For 12 crystals of space group C2/c, the band gaps were calculated at the r2SCAN level in the unnamed code. The results are tabulated below. All calculations used structures previously relaxed at the PBE level. The mean atomic mass listed was obtained from the formula of each crystal.

| crystal | mean atomic mass (u) | band gap (eV) |
|---|---|---|
| Hf4Ta2In5 | 150.0 | 0.0 |
| AgNbO3 | 49.8 | 2.6 |
| VAgO3 | 41.4 | 2.1 |
| Ru2O3 | 50.0 | 0.0 |
| Li2PdO2 | 30.5 | 0.0 |
| Cr2Cl5 | 40.2 | 0.5 |
| YTaO4 | 55.6 | 4.6 |
| Cr2Br5 | 71.9 | 0.5 |
| InAuS3 | 81.6 | 0.7 |
| Cr2F5 | 28.4 | 0.7 |
| TaAgO3 | 67.4 | 2.4 |
| Li2SnO3 | 30.1 | 3.1 |

Sorting the entries by mean atomic mass did not bring any order into the band gap. Li2PdO2 (30.5 u) and Li2SnO3 (30.1 u) were nearly equal in mean atomic mass. The band gap, however, was 0.0 eV for Li2PdO2 and 3.1 eV for Li2SnO3. The 7 crystals that contain oxygen had a mean band gap of 2.1 eV, the others one of 0.5 eV.